Calculations with HSE06 in VASP yield the minimum direct gaps for 9 crystals of space group I-4m2. These values make up the table. The structures used here come from an earlier relaxation with PBEsol. No calculation enters the mean atomic mass. It is derived from the formula of each crystal.

```
crystal    minimum direct gap (eV)  mean atomic mass (u)
MgHg2Te3                      0.89                 134.7
In3AsP2                       1.09                  80.2
MgScSe2I                      2.77                  70.8
Al2GaAs3                      2.08                  58.1
GaIn2N3                       1.07                  56.9
Al3As2P                       2.54                  43.6
Sc2InN3                       3.02                  41.1
AlGa2N3                       3.77                  34.7
ZrSi2SnO8                     4.67                  32.8
```

Among these crystals, ZrSi2SnO8 reaches the largest minimum direct gap. The crystal with the smallest minimum direct gap is MgHg2Te3. Crystals with a larger minimum direct gap tend to have a lower mean atomic mass. Compare MgScSe2I with GaIn2N3. The minimum direct gap is 2.77 eV for MgScSe2I and 1.07 eV for GaIn2N3. The mean atomic mass, however, is 70.8 u for MgScSe2I and 56.9 u for GaIn2N3, so it is higher for MgScSe2I.